## Crystals of space group P-62m: calculated lattice parameter a and c/a ratio

In this example we consider 6 crystals of space group P-62m. For each of them the lattice parameter a and c/a ratio were calculated at the PBEsol level using the unnamed plane-wave code, and the results are collected in the following table.

```
crystal  a (Å)    c/a
SrGeO3   6.905  0.828
NiMoP    5.794  0.640
Co2P     5.656  0.594
ZrRuAs   6.551  0.594
Ni2P     5.805  0.572
Pd2Ge    6.690  0.511
```

Of the crystals in the table, SrGeO3 has the largest lattice parameter a, 6.905 Å, and Co2P has the smallest, 5.656 Å. Knowing the c/a ratio of a crystal in this table does not allow a reliable guess at its lattice parameter a. Of the crystals in the table, 3 contain phosphorus. Their mean lattice parameter a is 5.752 Å, whereas the remaining crystals have a mean of 6.715 Å.